Here are the net spin moment per atom and formation energy I calculated for 10 crystals of space group C2/m, using PBE as implemented in VASP. The mean atomic mass is listed only for reference, since it follows from the formula rather than from the calculations.

```
crystal,net moment per atom (μB),mean atomic mass (u),formation energy (eV/atom)
LuAg2RuO4,0.12,69.47,-1.430
Cr2GaAuO4,0.72,54.34,-1.416
Al3CoNiPt,0.09,65.61,-0.711
Mg2MnAl2Ga,0.00,37.87,-0.144
La8Ni5B12,0.00,61.38,-0.126
La7Ni4B9,0.00,65.22,-0.090
LaVRe2Si,0.00,118.07,-0.085
Fe7Co4Mo6C5,0.56,57.38,-0.011
FeNi2Mo2,0.40,73.03,-0.004
CoRu,0.50,80.00,0.124
```

Between the net spin moment per atom and the formation energy I can see no clear relation in this table.

These calculations do not settle whether each of these crystals can be made, and some of them exist only on paper.